The table below holds the Young's modulus and mean nearest-neighbour distance of 10 crystals of space group Cmmm, obtained from SevenNet-l3i5 calculations performed in SevenNet.

\begin{tabular}{lrr}
\hline
crystal & Young's modulus (GPa) & mean nearest-neighbour distance (Å) \\
\hline
CsRb3K2Br6 & 14.49 & 3.56 \\
La4BiSb & 41.64 & 3.32 \\
Mn3Zn4Ni & 114.78 & 2.61 \\
MnAl4Co2Ni & 189.83 & 2.48 \\
Co3IrSi8 & 72.96 & 2.32 \\
RuWMoB2 & 269.94 & 2.16 \\
MnWMoB2 & 309.79 & 2.16 \\
TiIrO4 & 209.27 & 1.98 \\
TiMnO4 & 231.72 & 1.94 \\
CrGeO4 & 238.39 & 1.90 \\
\hline
\end{tabular}

Among these crystals, the mean nearest-neighbour distance of CsRb3K2Br6 is largest, at 3.56 Å. That of CrGeO4 is smallest, at 1.90 Å. A larger mean nearest-neighbour distance mostly goes with a lower Young's modulus. Compared with TiMnO4, MnWMoB2 has a larger mean nearest-neighbour distance, 2.16 Å against 1.94 Å, and nevertheless a higher Young's modulus, 309.79 GPa against 231.72 GPa.